Using Quantum ESPRESSO and r2SCAN, we obtained the minimum direct gaps of 11 crystals that contain oxygen, listed in the table that follows. Before the calculations reported here, each structure was relaxed with PBE. Unlike the calculated values, the mean atomic mass comes from the formula rather than from the calculations.

| crystal | structure | mean atomic mass (u) | minimum direct gap (eV) |
|---|---|---|---|
| W3MoO12 | Pmm2 | 52.47 | 0.45 |
| NbCuO3 | R-3c | 40.89 | 0.57 |
| MgZn3O4 | Pm | 35.56 | 1.74 |
| ZrHfTiO6 | P3m1 | 45.95 | 2.45 |
| Li2TiO3 | C2/c | 18.29 | 3.02 |
| Al2O3 | Pnnm | 20.39 | 3.91 |
| TiO2 | P3_121 | 26.62 | 4.00 |
| LaAlO3 | I4/mcm | 42.78 | 4.08 |
| BaSrZr2O6 | P4/mmm | 50.34 | 4.10 |
| Zr3HfO8 | P-4m2 | 48.35 | 4.67 |
| SiO2 | C2/c | 20.03 | 6.14 |

We find no clear relation between the minimum direct gap and the mean atomic mass in this table. Looking at the minimum direct gap, the largest value belongs to SiO2 (6.14 eV) and the smallest to W3MoO12 (0.45 eV).